Table of transverse speed of sound, elastic constant C33 and Poisson's ratio for crystals of space group P3m1

The following table gives transverse speed of sound, elastic constant C33 and Poisson's ratio for 12 crystals of space group P3m1. The values were obtained with SevenNet-0, as implemented in SevenNet 0.13.0.

```
crystal      transverse speed of sound (km/s)  C33 (GPa)  Poisson's ratio
NiCu3PtIr                               1.972      241.9           0.3699
Zr3Ni2PdSi3                             1.844      138.0           0.4280
ZnCdO2                                  2.061      180.0           0.3900
CdSn2Te2Se                              1.493       62.6           0.3506
MgCdSeS                                 1.866       79.5           0.3625
ZrHfTaN3                                2.573      364.5           0.3814
Al2GaP3                                 3.210      128.9           0.3351
GaIn2As3                                1.950       75.8           0.3121
Mn3TeS2                                 1.976       80.3           0.3741
AlInCo2Cu2                              2.314      212.2           0.3579
CdHgS2                                  1.450       78.4           0.3853
NbSi5C6                                 5.122      392.8           0.2897
```

Crystals with a higher transverse speed of sound mostly have a higher elastic constant C33 as well. Al2GaP3 and NiCu3PtIr run against this tendency. The transverse speed of sound is 3.210 km/s for Al2GaP3 and 1.972 km/s for NiCu3PtIr, but the elastic constant C33 of Al2GaP3, 128.9 GPa, is lower than that of NiCu3PtIr, 241.9 GPa.